This table covers 12 antimony-doped crystals. Their distance to the site's neighbours, substitution energy and maximum atomic spin moment come from PBEsol calculations run in the unnamed plane-wave code.

| crystal | crystal structure | defect | mean distance to neighbours (Å) | substitution energy (eV) | max. spin moment of an atom (μB) |
|---|---|---|---|---|---|
| ZrO2 | P2_1/c | Sb-doped, cell of 48 atoms | 2.199 | 7.4 | 0.180 |
| Mg2SiO4 | P-3m1 | Sb-doped, cell of 42 atoms | 1.999 | 6.6 | 0.228 |
| NaTi2BiO6 | R3 | Sb-doped, cell of 40 atoms | 2.024 | 6.4 | 0.089 |
| SiO2 | P1 | Sb-doped, cell of 48 atoms | 1.968 | 6.2 | 0.195 |
| MgSiN2 | Pna2_1 | Sb-doped, cell of 32 atoms | 2.399 | 6.1 | 0.193 |
| Cs2SiF6 | Fm-3m | Sb-doped, cell of 36 atoms | 2.044 | 6.0 | 0.156 |
| Mg2Zn3S5 | R3m | Sb-doped, cell of 40 atoms | 2.689 | 4.6 | 0.201 |
| MgSe | zinc blende | Sb-doped, cell of 54 atoms | 2.807 | 4.1 | 0.328 |
| CoSe | NiAs type | Sb-doped, cell of 36 atoms | 2.657 | 2.7 | 0.803 |
| MgCu2SiS4 | Pmn2_1 | Sb-doped, cell of 32 atoms | 2.511 | 2.6 | 0.135 |
| MnCo2Si | Heusler | Sb-doped, cell of 32 atoms | 2.506 | 2.0 | 3.025 |
| Bi2S3 | – | Sb-doped, sheet, cell of 30 atoms | 3.055 | 1.9 | 0.289 |

- The substitution energy ranges from 1.9 eV for Sb-doped Bi2S3 to 7.4 eV for Sb-doped ZrO2.
- Where the substitution energy is higher, the distance to the site's neighbours is usually smaller.
- Sb-doped ZrO2 and Sb-doped SiO2 run against this tendency: Sb-doped ZrO2 has the higher substitution energy (7.4 eV against 6.2 eV), yet its distance to the site's neighbours is larger, 2.199 Å against 1.968 Å.
- A mean substitution energy of 6.7 eV holds for the 4 crystals that contain oxygen. The remaining ones average 3.8 eV.

The defects carry no charge, and the energies assume exchange of atoms with the pure elements.